Each row of the table is one of 14 crystals of space group Cm that contain oxygen, and the columns give its Young's modulus, transverse speed of sound and Poisson's ratio. The numbers were calculated in MACE with MACE-MPA-0.

| crystal | Young's modulus (GPa) | transverse speed of sound (km/s) | Poisson's ratio |
|---|---|---|---|
| LiZrTiBiO6 | 60.55 | 2.194 | 0.30 |
| MgZnCd2O4 | 73.17 | 2.211 | 0.38 |
| Na4SiGeO6 | 78.42 | 3.271 | 0.28 |
| Mg2Zn5CdO8 | 94.87 | 2.644 | 0.36 |
| Y2TiSiO7 | 105.12 | 3.185 | 0.34 |
| Ge4SN4O | 112.78 | 3.198 | 0.25 |
| Li4SiGeO6 | 115.70 | 4.002 | 0.24 |
| Sc3InO6 | 138.62 | 3.383 | 0.34 |
| GdAl2GaO6 | 142.19 | 3.187 | 0.33 |
| NbGa2SbO8 | 148.42 | 3.278 | 0.34 |
| Al3In2CuO8 | 159.12 | 3.376 | 0.33 |
| Y2TaSbO8 | 174.90 | 3.366 | 0.24 |
| Y2TaAsO8 | 180.89 | 3.359 | 0.29 |
| TaNbAl2O8 | 192.30 | 3.777 | 0.31 |

As a rule, the Young's modulus is higher where the transverse speed of sound is higher. This is a tendency, not a strict law. Compare Li4SiGeO6 with Y2TaAsO8. Although Li4SiGeO6 has the higher transverse speed of sound (4.002 km/s, against 3.359 km/s), its Young's modulus of 115.70 GPa is lower than the 180.89 GPa of Y2TaAsO8.